Crystals that contain platinum compared by density and mean nearest-neighbour distance

Here are 6 crystals that contain platinum with their density and mean nearest-neighbour distance. The values come from N12 calculations run in VASP 6.6.1.

```
crystal      structure  density (g/cm³)  mean nearest-neighbour distance (Å)
Sc3Al3Ga2Pt      P-62m              5.9                               2.6485
PtSb2             Pa-3             11.0                               2.6640
NiPtGe2         Pmc2_1             11.5                               2.3942
In2Pt           I4/mcm             11.7                               2.8113
PtBi2             Pa-3             13.2                               2.7870
PtN2              Pa-3             13.5                               1.6226
```

I don't see any clear relation between the mean nearest-neighbour distance and the density in this table. In2Pt has the largest mean nearest-neighbour distance in the table (2.8113 Å), and PtN2 has the smallest mean nearest-neighbour distance (1.6226 Å).